### Crystals of space group Cm that contain nitrogen, calculated band gaps

Logged here are 12 crystals of space group Cm that contain nitrogen with their band gaps, computed at the G0W0@PBE level using VASP. Before these calculations, all structures were relaxed with PBE. The column of mean atomic mass comes from the chemical formula, not from the calculations.

```json
[
  {"crystal": "AlIn2BN4", "mean atomic mass (u)": 40.4, "band gap (eV)": 1.169},
  {"crystal": "ScAlIn2N4", "mean atomic mass (u)": 44.7, "band gap (eV)": 1.841},
  {"crystal": "Sc2AlGaIn2N6", "mean atomic mass (u)": 41.7, "band gap (eV)": 2.495},
  {"crystal": "GaInN2", "mean atomic mass (u)": 53.1, "band gap (eV)": 0.844},
  {"crystal": "AlB2N3", "mean atomic mass (u)": 15.1, "band gap (eV)": 4.169},
  {"crystal": "AlBN2", "mean atomic mass (u)": 16.5, "band gap (eV)": 3.588},
  {"crystal": "GaIn2BN4", "mean atomic mass (u)": 45.8, "band gap (eV)": 0.862},
  {"crystal": "YScGa4N6", "mean atomic mass (u)": 41.4, "band gap (eV)": 3.552},
  {"crystal": "Al2B3N5", "mean atomic mass (u)": 15.6, "band gap (eV)": 3.904},
  {"crystal": "Sc2AlGaN4", "mean atomic mass (u)": 30.3, "band gap (eV)": 2.153},
  {"crystal": "InP2N3", "mean atomic mass (u)": 36.5, "band gap (eV)": 1.279},
  {"crystal": "YGaN2", "mean atomic mass (u)": 46.7, "band gap (eV)": 2.302}
]
```

- Band gap runs from 0.844 eV for GaInN2 up to 4.169 eV for AlB2N3.
- Mean atomic mass and band gap broadly run against each other here: a higher mean atomic mass usually comes with a smaller band gap.
- Compare YGaN2 and AlIn2BN4. Although YGaN2 has the higher mean atomic mass (46.7 u, with 40.4 u for AlIn2BN4), its band gap is larger, at 2.302 eV against 1.169 eV.
- The same happens with Sc2AlGaIn2N6 and InP2N3. With 41.7 u for Sc2AlGaIn2N6 against 36.5 u for InP2N3, Sc2AlGaIn2N6 has the higher mean atomic mass, and still its band gap (2.495 eV) is larger than that of InP2N3 (1.279 eV).
- Mean band gap: 1.415 eV for the 6 crystals that contain indium, 3.278 eV for all the others.